### The work function and density of states near the Fermi level of films with (100) faces from calculation

Each row of the table is one of 15 films with (100) faces. The columns give the work function and density of states near the Fermi level. All entries were obtained with PBE+rVV10L in VASP. Structures were not relaxed in this step. They had been relaxed beforehand with PBE.

| crystal | crystal structure | film | work function (eV) | DOS within 0.2 eV of the Fermi level (states/eV per atom) |
|---|---|---|---|---|
| TiMo(100) | Cmmm | 7.9 Å | 3.77 | 1.290 |
| HfTiN(100) | Pmn2_1 | 6.3 Å | 3.33 | 1.014 |
| TiMoSi2(100) | – | 8 Å, Ti at the surface | 4.38 | 0.738 |
| RuWN(100) | P4/nmm | 7.1 Å | 4.69 | 0.665 |
| TiNiSi(100) | Pnma | 12.3 Å | 4.77 | 0.607 |
| TiTaMo2Si4(100) | – | 8 Å, Ta at the surface | 4.55 | 0.599 |
| YNi2B2C(100) | I4/mmm | 3.5 Å | 4.35 | 0.553 |
| Al2NiPt(100) | Pmn2_1 | 4.1 Å | 4.76 | 0.530 |
| Al4CuRu(100) | P4/nmm | 6.2 Å | 4.38 | 0.524 |
| WP(100) | Pnma | 11.5 Å | 5.00 | 0.494 |
| NiRuGe2(100) | P2_1 | 14.3 Å | 4.48 | 0.465 |
| SiSn(100) | – | 11 Å, Si at the surface | 4.36 | 0.431 |
| SrPd2As2(100) | I4/mmm | 8.9 Å | 4.03 | 0.423 |
| PdPtSi2(100) | Pmn2_1 | 7.1 Å | 4.85 | 0.393 |
| LaIrGe3(100) | I4mm | 11.2 Å | 4.04 | 0.373 |

No clear tendency links the density of states near the Fermi level to the work function here. The work function ranges from 3.33 eV for HfTiN(100) to 5.00 eV for WP(100).